We calculated the minimum direct gap and effective hole mass of 10 crystals of space group I-4 with PBEsol+D3 in SIESTA, and the table summarizes the results. Keep in mind that the mean atomic mass is taken from the formula and is not an outcome of the calculations.

| crystal | minimum direct gap (eV) | hole mass (mₑ) | mean atomic mass (u) |
|---|---|---|---|
| In2HgS4 | 1.10 | 0.29 | 79.78 |
| ZnCdSi2As4 | 1.00 | 0.17 | 66.71 |
| Ga5Sb4P | 0.33 | 0.06 | 86.66 |
| AlIn2BN4 | 1.64 | 1.06 | 40.43 |
| In2HgTe4 | 0.51 | 0.11 | 134.38 |
| AlGaCu2Te4 | 0.85 | 0.19 | 91.77 |
| In2HgSe4 | 0.49 | 0.13 | 106.59 |
| Cd5Te4Se | 0.78 | 0.16 | 115.14 |
| Zn5Te4Se | 1.36 | 0.20 | 91.63 |
| Mg5Te4Se | 2.51 | 0.45 | 71.09 |

Crystals with a larger minimum direct gap mostly have a larger effective hole mass as well, though this is a tendency and not a strict rule. Compare ZnCdSi2As4 with AlGaCu2Te4. Although ZnCdSi2As4 has the larger minimum direct gap (1.00 eV versus 0.85 eV), its effective hole mass of 0.17 mₑ is smaller than the 0.19 mₑ of AlGaCu2Te4.